## Minimum direct gaps of crystals that contain lead

The table lists the minimum direct gaps of 10 crystals that contain lead, calculated with PBE in Quantum ESPRESSO. Before these calculations, the structures had been relaxed with another method, r2SCAN. One column is not a calculated result: the mean atomic mass, which is fixed by the formula.

| crystal | mean atomic mass (u) | minimum direct gap (eV) |
|---|---|---|
| Zr2HfPb3O9 (Cmmm) | 75.10 | 2.5 |
| VPb2Se2ClO8 (P2_1) | 56.19 | 1.5 |
| Pb6SeS5 (C2/m) | 123.54 | 0.4 |
| PbCl2 (Pnma) | 92.70 | 4.0 |
| HfTi2Pb3O9 (Cmmm) | 69.32 | 2.2 |
| CsPbBr3 (Pnma) | 115.96 | 3.0 |
| ZrTi2Pb3O9 (P4/mmm) | 63.50 | 1.7 |
| HfSnPb2O6 (C2/m) | 80.76 | 2.5 |
| Pb4IBr7 (Cm) | 126.25 | 2.6 |
| Pb4TeSeS2 (C2/m) | 137.44 | 0.5 |

Sorting by minimum direct gap does not bring the mean atomic mass into any recognisable order for this set. Splitting the table, the 3 crystals that contain selenium give a mean minimum direct gap of 0.8 eV and the remaining ones 2.6 eV. Of all the crystals listed, PbCl2 has the largest minimum direct gap (4.0 eV) and Pb6SeS5 the smallest (0.4 eV).